Minimum direct gap and mean nearest-neighbour distance of crystals that contain germanium

Calculations with r2SCAN, run in the unnamed code, provide the minimum direct gap and mean nearest-neighbour distance of the 11 crystals that contain germanium in the table below. Some of these crystals exist only on paper, and calculations like these cannot show whether all of them can be made.

```
crystal,structure,minimum direct gap (eV),mean nearest-neighbour distance (Å)
GePb4Te5,R-3m,0.889,3.19
BaSrGe2O6,Fm-3m,0.381,2.09
ZrGe3Sn2O9,P-3m1,2.868,2.07
ZrHfGe2O8,I-4,4.863,1.83
SiGeSn2O8,P2,2.915,1.85
Ge3SnO8,Pmmm,1.952,1.90
ZrTiGe2O6,I4mm,3.027,1.94
K2Ge2Pb2O7,P-3,3.735,1.98
Cs2Ag2SiGeO6,C2,2.073,1.96
ZnGeO3,R-3,3.360,1.90
Cr2MoGe6,C222,0.335,2.57
```

The mean nearest-neighbour distance and the minimum direct gap tend to move in opposite directions: a larger mean nearest-neighbour distance usually comes with a smaller minimum direct gap. K2Ge2Pb2O7 runs against this tendency: its mean nearest-neighbour distance is larger than that of Ge3SnO8 (1.98 Å against 1.90 Å), yet its minimum direct gap is larger (3.735 eV against 1.952 eV).